Using PBE+D3(BJ) in VASP, distance to the site's neighbours and substitution energy were calculated for 10 selenium-doped crystals, and the table gives the results.

| crystal | crystal structure | defect | mean distance to neighbours (Å) | substitution energy (eV) |
|---|---|---|---|---|
| TaAsCl | P-6m2 | Se-doped, cell of 24 atoms | 2.570 | -0.17 |
| BiSb2Te3 | P3m1 | Se-doped, cell of 36 atoms | 2.843 | -0.11 |
| Sb2Te2S | R3m | Se-doped, cell of 35 atoms | 2.849 | 0.06 |
| BiSbTe2S | R3m | Se-doped, cell of 35 atoms | 3.005 | 0.17 |
| ZrSnS4 | P-3m1 | Se-doped, cell of 36 atoms | 2.687 | 0.29 |
| ZrPdWS6 | Cm | Se-doped, cell of 27 atoms | 2.625 | 0.33 |
| Ru2I3Br3 | Amm2 | Se-doped, cell of 32 atoms | 2.346 | 0.51 |
| NbW3S8 | P-6m2 | Se-doped, cell of 36 atoms | 2.537 | 0.57 |
| P | Cmce | Se-doped, cell of 24 atoms | 2.425 | 0.89 |
| CdHgBr4 | P-4m2 | Se-doped, +0.75% biaxial strain in the (001) plane, cell of 24 atoms | 2.562 | 1.75 |

Looking at the substitution energy alone, the range runs from -0.17 eV for Se-doped TaAsCl to 1.75 eV for Se-doped CdHgBr4. In most cases, the substitution energy is lower where the distance to the site's neighbours is larger. Se-doped BiSbTe2S runs against this: its distance to the site's neighbours is larger than that of Se-doped TaAsCl (3.005 Å against 2.570 Å), yet its substitution energy, 0.17 eV, is higher than the -0.17 eV of Se-doped TaAsCl. With a distance to the site's neighbours of 2.570 Å and 2.562 Å, Se-doped TaAsCl and Se-doped CdHgBr4 are close, but their substitution energy differs clearly, -0.17 eV against 1.75 eV. A mean substitution energy of 0.04 eV belongs to the 3 crystals that contain tellurium. For the remaining crystals it is 0.60 eV. The defects are neutral, and their energies are for atoms exchanged with the pure elements.